For 9 phosphorus-doped crystals that contain sulfur we ran PBE+D3(BJ) calculations in the unnamed plane-wave code. The table shows the resulting change in volume per atom, distance to the site's neighbours and substitution energy.

```
crystal      crystal structure                                                                defect  change in volume (%)  mean distance to neighbours (Å)  substitution energy (eV)
Hf2Sn2Se3S5                 Cm                                             P-doped, cell of 24 atoms                  −2.2                            2.561                     2.568
ZrTiSe2S2                 P3m1                                             P-doped, cell of 36 atoms                  −1.3                            2.575                     2.439
WMoS4                    P-3m1                                             P-doped, cell of 48 atoms                  −0.5                            2.415                     1.828
WS2                        R3m                                             P-doped, cell of 36 atoms                  −1.0                            2.433                     1.729
W2SeS3                    P3m1                                             P-doped, cell of 24 atoms                  −0.8                            2.425                     1.711
ZrSnSe2S2                 P2/m                                             P-doped, cell of 24 atoms                  −1.5                            2.611                     1.708
MoS2                  P6_3/mmc  P-doped, +0.75% biaxial strain in the (0001) plane, cell of 24 atoms                  −1.8                            2.412                     1.705
Ga3InSeS3                 P3m1                                             P-doped, cell of 32 atoms                  −1.6                            2.312                     1.563
Mo3TeSeS4                   Cm                                             P-doped, cell of 45 atoms                  −1.0                            2.412                     1.541
```

The substitution energy ranges from 1.541 eV for P-doped Mo3TeSeS4 up to 2.568 eV for P-doped Hf2Sn2Se3S5. Crystals with a larger distance to the site's neighbours tend to have a higher substitution energy as well, though not in every case. Compare P-doped ZrSnSe2S2 with P-doped WMoS4: P-doped ZrSnSe2S2 has a larger distance to the site's neighbours (2.611 Å versus 2.415 Å), and still its substitution energy of 1.708 eV is lower than the 1.828 eV of P-doped WMoS4. The defect energies are for neutral defects, with atoms exchanged with the pure elements.